**Crystals of three elements: effective electron mass and band gap**

For 9 crystals of three elements I ran r2SCAN calculations in GPAW 26.7.0. The table gives the resulting effective electron mass and band gap. Before computing the values, I relaxed the structures with PBEsol. The mean atomic mass column comes straight from the formula.

\begin{tabular}{lrrrr}
\hline
crystal & structure & electron mass (mₑ) & mean atomic mass (u) & band gap (eV) \\
\hline
Cs2PdI6 & I4/mmm & 0.14 & 125.96 & 0.366 \\
VCoSi & half-Heusler & 0.39 & 45.99 & 0.823 \\
AlGaS3 & Pmn2\_1 & 0.37 & 38.58 & 1.988 \\
YAlN2 & P3m1 & 0.27 & 35.98 & 2.276 \\
LuVO4 & I4\_1/a & 2.26 & 48.32 & 2.898 \\
Li8TeS3 & Pm-3m & 0.39 & 23.28 & 2.972 \\
CsRbH2 & P4/mmm & 0.41 & 55.10 & 3.123 \\
Li8SeO3 & Pm-3m & 0.57 & 15.21 & 3.363 \\
Na2GeO3 & Cmc2\_1 & 0.43 & 27.77 & 3.698 \\
\hline
\end{tabular}

Where the effective electron mass is larger, the band gap is mostly larger as well. VCoSi and YAlN2 go against this. VCoSi has the larger effective electron mass (0.39 mₑ against 0.27 mₑ), yet its band gap is smaller: 0.823 eV against 2.276 eV. I split the table: 3 crystals contain oxygen, with a mean effective electron mass of 1.09 mₑ. The rest have a mean of 0.33 mₑ.